# Table of volume per atom, density and density of states near the Fermi level for crystals that contain hafnium

Volume per atom, density and density of states near the Fermi level of 10 crystals that contain hafnium, from r2SCAN calculations in GPAW. Mean atomic mass comes from the formula alone.

| crystal | volume per atom (Å³) | density (g/cm³) | mean atomic mass (u) | DOS within 0.2 eV of the Fermi level (states/eV per atom) |
|---|---|---|---|---|
| Hf2ZnC (P6_3/mmc) | 16.3 | 11.0 | 108.6 | 0.475 |
| HfPd3 (Cu3Au type) | 15.9 | 13.0 | 124.4 | 0.201 |
| ZrHf (R-3m) | 22.9 | 9.8 | 134.9 | 1.426 |
| HfAlNi (P-62m) | 15.5 | 9.5 | 88.1 | 0.354 |
| HfTiMo2Si4 (Pm) | 14.9 | 7.4 | 66.3 | 0.633 |
| Hf2P (P-62m) | 17.9 | 12.0 | 129.3 | 0.614 |
| ZrHfWC (P-6m2) | 16.4 | 11.8 | 116.4 | 0.805 |
| HfNbPb2O6 (Fm-3m) | 13.7 | 9.5 | 78.2 | 0.432 |
| ZrHfAlN3 (P3m1) | 10.8 | 8.7 | 56.5 | 0.157 |
| Hf3Si2 (P4/mbm) | 18.0 | 10.9 | 118.3 | 0.626 |

Crystals with a higher density mostly have a higher mean atomic mass. Against the trend, ZrHfWC has a higher density than ZrHf, 11.8 g/cm³ against 9.8 g/cm³, while its mean atomic mass of 116.4 u is lower than the 134.9 u of ZrHf. The volume per atom explains the lower density of ZrHf relative to ZrHfWC: 22.9 Å³ versus 16.4 Å³, enough to outweigh its heavier atoms. Density ranges from 7.4 g/cm³ for HfTiMo2Si4 to 13.0 g/cm³ for HfPd3.